# Calculated elastic constant C12, Poisson's ratio and transverse speed of sound of crystals that contain nitrogen

The table below collects the elastic constant C12, Poisson's ratio and transverse speed of sound of 8 crystals that contain nitrogen, all of which were calculated with PET-OMat-S in UPET.

```
crystal	structure	C12 (GPa)	Poisson's ratio	transverse speed of sound (km/s)
Zr2NbCN2	I4mm	192.4	0.2531	4.471
ZrTi2VN4	P4/mmm	209.4	0.2639	4.835
Hf3TiN4	Pm-3m	125.6	0.2662	3.495
Hf4TiNbN6	P3m1	157.3	0.2748	3.441
InBSbN	R3m	52.4	0.2773	2.663
Sn2PN	R-3m	76.0	0.3056	2.511
HfNbRuN3	P3m1	195.8	0.3167	3.220
Zr3Hf3N8	R-3m	153.8	0.3381	2.993
```

In most cases, a crystal whose Poisson's ratio is higher than that of another has the lower transverse speed of sound of the two, though some pairs depart from this pattern. An exception can be seen in HfNbRuN3 compared with InBSbN, since HfNbRuN3 has a higher Poisson's ratio (0.3167 as opposed to 0.2773) but a higher transverse speed of sound (3.220 km/s as opposed to 2.663 km/s). ZrTi2VN4 and Hf3TiN4 share almost the same Poisson's ratio (0.2639 as against 0.2662), and yet the transverse speed of sound of ZrTi2VN4, 4.835 km/s, stands clearly apart from the 3.495 km/s of Hf3TiN4. Within this set, Zr3Hf3N8 has the highest Poisson's ratio, at 0.3381, whereas Zr2NbCN2 has the lowest Poisson's ratio, at 0.2531.